For 10 crystals of space group P-43m that contain fluorine, we calculated the band gap and lattice parameter a with r2SCAN in VASP, and the results are collected below.

| crystal | band gap (eV) | a (Å) |
|---|---|---|
| AlCuF4 | 0.9 | 4.3316 |
| Au4NF | 0.0 | 4.8259 |
| Ca4H7F | 1.5 | 5.4250 |
| Ca4H3F5 | 5.4 | 5.4403 |
| CaHF | 4.2 | 5.4405 |
| Sr4H3F5 | 5.1 | 5.8107 |
| Sr4H7F | 1.9 | 5.8472 |
| Mg4Cl5F3 | 4.3 | 5.8755 |
| Ca4Cl5F3 | 5.8 | 6.3247 |
| Sr4Cl5F3 | 5.8 | 6.6391 |

In this set, AlCuF4 has the smallest lattice parameter a, at 4.3316 Å, and Sr4Cl5F3 the largest lattice parameter a, at 6.6391 Å. A larger lattice parameter a tends to go with a larger band gap, although not in every case. One exception is Sr4H7F against Ca4H3F5: Sr4H7F has the larger lattice parameter a (5.8472 Å against 5.4403 Å), yet its band gap is smaller, at 1.9 eV compared with 5.4 eV.